The following values of minimum direct gaps for 7 crystals that contain caesium are calculated, not measured. The calculations used HSE06@PBE as implemented in GPAW. Structural relaxation was carried out separately, with r2SCAN, before these values were calculated. Mean atomic masses are taken from the chemical formula rather than from the calculations.

| crystal | structure | minimum direct gap (eV) | mean atomic mass (u) |
|---|---|---|---|
| Cs4Au6S5 | P31m | 3.2 | 124.9 |
| CsGeI3 | Pnma | 3.0 | 117.2 |
| CsPbIF2 | P4/mmm | 3.0 | 101.0 |
| CsSnBr3 | Pnma | 3.4 | 98.3 |
| Cs2O | Pnnm | 2.5 | 93.9 |
| Cs2ZnBr4 | Pnma | 5.1 | 93.0 |
| CsAgO | I4/mmm | 2.9 | 85.6 |

The mean atomic mass shows no obvious dependence on the minimum direct gap across the table.